Crystals of space group P4/mmm: density and mean nearest-neighbour distance

Calculations with r2SCAN in VASP 6.6.1 give the density and mean nearest-neighbour distance shown here. The set holds 9 crystals of space group P4/mmm. Mean atomic mass needs no calculation. The formula alone gives it.

| crystal | density (g/cm³) | mean nearest-neighbour distance (Å) | mean atomic mass (u) |
|---|---|---|---|
| CsLaGe2O6 | 7.12 | 2.100 | 51.3 |
| BaFe2SnO6 | 6.57 | 2.087 | 46.4 |
| TiRu2W | 12.33 | 2.641 | 108.5 |
| Sr2NbSnO6 | 5.98 | 2.197 | 48.3 |
| ZnNi | 8.86 | 2.488 | 62.0 |
| BaMgO2 | 4.82 | 2.535 | 48.4 |
| ReW3 | 19.55 | 2.730 | 184.4 |
| Ni3IrSi8 | 6.07 | 2.343 | 49.4 |
| Sr2ZrNbO6 | 5.50 | 2.202 | 45.5 |

There is a tendency here. Crystals with a higher mean atomic mass mostly show a higher density too. BaMgO2 goes against this. Its mean atomic mass is higher than that of BaFe2SnO6, 48.4 u against 46.4 u. Yet its density is lower: 4.82 g/cm³ against 6.57 g/cm³. Why is BaMgO2 less dense than BaFe2SnO6? Its atoms are heavier, but they take up more room. The volume per atom is 16.674 Å³ for BaMgO2 and 11.714 Å³ for BaFe2SnO6. Since density is mass over volume per atom, the larger volume decides it. Density spans from 4.82 g/cm³ for BaMgO2 to 19.55 g/cm³ for ReW3. So ReW3 has the highest density and BaMgO2 the lowest density.